**Distance to the site's neighbours and change in volume per atom for a set of point defects in crystals that contain arsenic**

The distance to the site's neighbours and change in volume per atom given here for 13 point defects in crystals that contain arsenic are calculated values (PBEsol, GPAW).

```
crystal       crystal structure                                             defect  mean distance to neighbours (Å)  change in volume (%)
GaIn3SbAs3                 Pmm2    16.7% Te, +1% biaxial strain in the (001) plane                           2.8117                  2.98
Al2GaIn3As6                P3m1                         Bi-doped, cell of 36 atoms                           2.7958                  1.65
V2Al3As3                    R32                                           16.7% Mg                           2.9332                  1.58
GaAlAs2                    P3m1                         Hg-doped, cell of 36 atoms                           2.6010                  0.92
Al2AsP                      R3m                         Se-doped, cell of 28 atoms                           2.5482                  0.44
In3SbAsP                   P3m1                                              25% S                           2.6212                  0.29
TaNbAs2                    Imm2  11.1% Ti, +0.5% biaxial strain in the (001) plane                           2.5892                  0.00
NbAs                     I4_1md                          P-doped, cell of 36 atoms                           2.5564                 -0.52
Al4In4Sb3As5                 Cm                                             25% Si                           2.4687                 -0.57
AlGa4As5                    I-4                         Be-doped, cell of 40 atoms                           2.2719                 -1.53
RbSn2AsBr2                P-6m2                          S-doped, cell of 24 atoms                           3.1632                 -1.59
InAs                zinc blende                                           6.25% Mn                           2.4325                 -1.65
SrInAs                     P3m1                                             25% Na                           3.0352                 -2.72
```

Among the listed crystals, the distance to the site's neighbours is largest for S-doped RbSn2AsBr2 (3.1632 Å) and smallest for Be-doped AlGa4As5 (2.2719 Å). In this set of crystals, the change in volume per atom does not follow the distance to the site's neighbours in any clear way.